## Table of band gaps across crystals that contain gallium

Using MS2 in GPAW, we computed the band gaps of 12 crystals that contain gallium. The table summarizes what came out. The structures used here were first relaxed with r2SCAN. The tabulated values were then calculated on those fixed structures. Note for newcomers: the mean atomic mass column comes from the chemical formula, not from the calculations.

| crystal | structure | mean atomic mass (u) | band gap (eV) |
|---|---|---|---|
| AlGa6InN8 | Cm | 42 | 1.69 |
| AlGaIn2P4 | P-42m | 56 | 1.66 |
| Al3GaIn2P6 | P3m1 | 47 | 1.60 |
| AlGa2In2AsP4 | Cm | 59 | 1.53 |
| Ga5As4P | Imm2 | 68 | 1.18 |
| GaAgTeS | I2_12_12_1 | 84 | 0.81 |
| Al3GaIn2As6 | P3m1 | 69 | 0.65 |
| Ga4In2As3P3 | Cm | 69 | 0.58 |
| Ga4GeSb2Te | Fmm2 | 90 | 0.38 |
| GaSb | zinc blende | 96 | 0.34 |
| Nb3Ga | Pm-3n | 87 | 0.00 |
| Nb6AlGa | Pm-3 | 82 | 0.00 |

The 6 crystals that contain indium have a mean band gap of 1.28 eV. The others average 0.45 eV. The table shows an inverse tendency between band gap and mean atomic mass. A larger band gap mostly comes with a lower mean atomic mass.

A counterexample: Ga4GeSb2Te (band gap 0.38 eV, mean atomic mass 90 u) and Nb6AlGa (band gap 0.00 eV, mean atomic mass 82 u). The band gap of Ga4GeSb2Te is larger, yet its mean atomic mass is higher. GaAgTeS and Ga4In2As3P3 form a further exception. GaAgTeS has 0.81 eV for its band gap and Ga4In2As3P3 has 0.58 eV, so the band gap of GaAgTeS is larger. Even so, GaAgTeS has a mean atomic mass of 84 u, which is higher than the 69 u of Ga4In2As3P3.